**Point defects in crystals that contain iron, computed density of states near the Fermi level and maximum atomic spin moment**

For 8 point defects in crystals that contain iron, the density of states near the Fermi level and maximum atomic spin moment were calculated in VASP with MS2. The results are tabulated here. Structures: relaxed with PBEsol before these calculations.

| crystal | crystal structure | defect | DOS within 0.4 eV of the Fermi level (states/eV per atom) | max. spin moment of an atom (μB) |
|---|---|---|---|---|
| AlFeCu3Pd3 | P-4m2 | 16.7% Ga | 0.5 | 3.175 |
| VFe2Sn | Heusler | 25% Sb | 0.6 | 0.678 |
| GeFe2O4 | spinel | Sb-doped, cell of 28 atoms | 0.3 | 3.651 |
| FeCoNiPd | Pmmm | 25% Au | 0.4 | 3.078 |
| Fe2Co3Cu3 | P-4m2 | 16.7% Ni | 0.6 | 2.826 |
| FeNi6Sb | P4/mmm | Sb-on-Fe antisite, cell of 32 atoms | 0.7 | 3.141 |
| MnFePdSi | F-43m | 25% Pt | 0.4 | 3.345 |
| LaFeNi4 | P-6m2 | 12.5% Co | 0.8 | 2.769 |

Of all entries, LaFeNi4 with 12.5% Co shows the highest density of states near the Fermi level (0.8 states/eV per atom) and Sb-doped GeFe2O4 the lowest density of states near the Fermi level (0.3 states/eV per atom). Where the maximum atomic spin moment is larger, the density of states near the Fermi level is usually lower. AlFeCu3Pd3 with 16.7% Ga runs against this: its maximum atomic spin moment is larger than that of FeCoNiPd with 25% Au (3.175 μB against 3.078 μB), yet its density of states near the Fermi level is higher (0.5 states/eV per atom against 0.4 states/eV per atom). Of the listed crystals, 3 contain palladium. Their mean density of states near the Fermi level is 0.4 states/eV per atom, against 0.6 states/eV per atom for the remainder.